# A survey of elastic constant C44 and longitudinal speed of sound in crystals that contain potassium

Here we compare 9 crystals that contain potassium in terms of their elastic constant C44 and longitudinal speed of sound. The values were computed with MACE-MPA-0, using MACE 0.3.16.

| crystal | structure | C44 (GPa) | longitudinal speed of sound (km/s) |
|---|---|---|---|
| KLaHf2O6 | Fm-3m | 75.3 | 6.219 |
| Rb2KTa3O9 | P3m1 | 34.5 | 4.650 |
| K2NbBiO6 | R3 | 20.0 | 4.496 |
| KMg2InS4 | I-42m | 17.2 | 4.303 |
| KBiO3 | R-3 | 14.9 | 3.665 |
| K5Sr2As3 | I4/mmm | 10.0 | 3.419 |
| RbKSn2O3 | R-3m | 9.8 | 3.269 |
| CsKI2 | P-3m1 | 6.4 | 2.238 |
| KTlI2 | P4/mmm | 4.2 | 2.111 |

The elastic constant C44 spans a range from 4.2 GPa for KTlI2 to 75.3 GPa for KLaHf2O6. If one orders the table by elastic constant C44, the longitudinal speed of sound follows the same sequence throughout. If we separate out the 5 crystals that contain oxygen, their mean elastic constant C44 comes to 30.9 GPa, while the rest average 9.4 GPa. These results say nothing about whether the crystals can all be made. Some of them exist only on paper.